Calculations with PBE, run in VASP, gave the density of states near the Fermi level, density, Fermi velocity and maximum atomic spin moment of 7 crystals that contain chromium, which are listed in the table.

```
crystal           DOS within 0.2 eV of the Fermi level (states/eV per atom)  density (g/cm³)  mean Fermi velocity (×10⁵ m/s)  max. spin moment of an atom (μB)
CrSi (CsCl type)                                                       1.11              5.5                             3.2                             1.234
CrFeCN (P3m1)                                                          0.72              5.8                             2.3                             1.329
Cr2AsP (P-6m2)                                                         0.65              5.8                             3.3                             2.252
VCrAs2 (P-3m1)                                                         0.66              6.5                             2.7                             2.636
MnCrTe2 (P-3m1)                                                        0.62              6.7                             3.6                             3.819
CrMoN2 (R-3m)                                                          0.57              7.6                             3.9                             2.646
CrAuSe2 (P-3m1)                                                        0.25              8.5                             3.9                             3.120
```

Across the table, the maximum atomic spin moment was generally larger for crystals whose density was higher. Comparing CrMoN2 with MnCrTe2 went against the tendency: the density of CrMoN2 was higher (7.6 g/cm³ against 6.7 g/cm³), yet its maximum atomic spin moment was smaller (2.646 μB against 3.819 μB). The largest maximum atomic spin moment in the table was found for MnCrTe2 (3.819 μB), the smallest maximum atomic spin moment for CrSi (1.234 μB).

As is usual for PBE, the calculated volumes tended to be a little too large and the densities a little too low.